### Data set: change in volume per atom and maximum gap near the Fermi level of point defects in crystals that contain zinc

Each row of the table corresponds to one of 9 point defects in crystals that contain zinc and gives its change in volume per atom and maximum gap near the Fermi level. The values were calculated with PBEsol using VASP.

<table>
<tr><th>crystal</th><th>crystal structure</th><th>defect</th><th>change in volume (%)</th><th>max. gap near the Fermi level (eV)</th></tr>
<tr><td>TiZnO3</td><td>R3c</td><td>12.5% Al</td><td>-0.849</td><td>2.816</td></tr>
<tr><td>Mg3ZnO4</td><td>Pmm2</td><td>16.7% Li, +0.75% biaxial strain in the (010) plane</td><td>-1.657</td><td>2.367</td></tr>
<tr><td>Mg5ZnO6</td><td>Cmmm</td><td>Cu-doped, cell of 48 atoms</td><td>0.081</td><td>2.024</td></tr>
<tr><td>MgZn5O6</td><td>Cm</td><td>Sn-doped, cell of 36 atoms</td><td>2.374</td><td>1.166</td></tr>
<tr><td>ZnO</td><td>wurtzite</td><td>Li-doped, cell of 36 atoms</td><td>-1.021</td><td>0.956</td></tr>
<tr><td>LiZnN</td><td>half-Heusler</td><td>Hg-doped, cell of 48 atoms</td><td>4.625</td><td>0.754</td></tr>
<tr><td>ZnS</td><td>wurtzite</td><td>12.5% Sb</td><td>4.177</td><td>0.726</td></tr>
<tr><td>Zn2GaCuSe4</td><td>I-42m</td><td>Mg-doped, cell of 32 atoms</td><td>2.967</td><td>0.507</td></tr>
<tr><td>Zn3CdTe2S2</td><td>Cmm2</td><td>12.5% As</td><td>-1.687</td><td>0.454</td></tr>
</table>

In this table, the maximum gap near the Fermi level and the change in volume per atom show no clear relation to each other.